Calculations with PBE in the unnamed code supply the maximum gap near the Fermi level and distance to the site's neighbours of 13 point defects in crystals that contain oxygen, and these values make up the table below.

\begin{tabular}{lrrrr}
\hline
crystal & crystal structure & defect & max. gap near the Fermi level (eV) & mean distance to neighbours (Å) \\
\hline
Na2MgC2O6 & R-3 & N-doped, cell of 44 atoms & 2.8 & 1.310 \\
TiO2 & Pbca & Sb-doped, cell of 48 atoms & 2.4 & 2.023 \\
La2O3 & P-3m1 & As-doped, cell of 30 atoms & 2.3 & 2.857 \\
HfO2 & Pbca & 12.5\% Zr & 3.9 & 2.170 \\
LiAuO & I4/mmm & 12.5\% Pb & 0.9 & 2.685 \\
SiO2 & P6\_322 & As-doped, cell of 36 atoms & 2.3 & 2.273 \\
WMoO6 & P4mm & Nb-doped, cell of 32 atoms & 0.6 & 1.938 \\
W3MoO12 & P4 & Ta-doped, cell of 32 atoms & 0.3 & 1.938 \\
Y2O3 & C2/m & P-doped, cell of 30 atoms & 2.5 & 2.732 \\
Mg2Zn3O5 & R-3m & Ag-doped, cell of 40 atoms & 0.6 & 2.280 \\
SrTiO3 & cubic perovskite & 12.5\% Lu & 2.0 & 2.692 \\
NbBiO4 & Pnna & N-doped, cell of 48 atoms & 1.9 & 2.052 \\
K2TaNbO6 & P4/mmm & Ru-doped, cell of 40 atoms & 0.9 & 1.987 \\
\hline
\end{tabular}

The distance to the site's neighbours ranges from 1.310 Å for N-doped Na2MgC2O6 to 2.857 Å for As-doped La2O3. In this table, the distance to the site's neighbours and the maximum gap near the Fermi level show no clear relation to each other. The crystals LiAuO with 12.5% Pb and P-doped Y2O3 have nearly the same distance to the site's neighbours (2.685 Å and 2.732 Å) but clearly different maximum gaps near the Fermi level (0.9 eV and 2.5 eV).